The refractive index at 589 nm and band gap of 13 crystals of space group I-42d are listed in the table below. All values were calculated with HSE06 in VASP.

```
crystal	refractive index at 589 nm	band gap (eV)
Zn2SiO4	1.7	4.7
Zn2GeO4	1.8	3.9
ScAgS2	2.4	2.9
AlAgSe2	2.5	2.3
ScCuS2	2.6	2.3
CuBS2	2.6	2.8
InAgSe2	2.7	1.0
CuBSe2	2.8	2.4
MgSiP2	2.9	2.0
BeGeP2	3.2	1.6
MgSiAs2	3.2	1.8
ZnSnP2	3.4	1.7
MgPbP2	3.9	1.1
```

Crystals with a larger band gap tend to have a lower refractive index at 589 nm. An exception to this tendency is provided by MgSiAs2 and InAgSe2: MgSiAs2 has the larger band gap of the two (1.8 eV against 1.0 eV), yet its refractive index at 589 nm (3.2) is higher than that of InAgSe2 (2.7).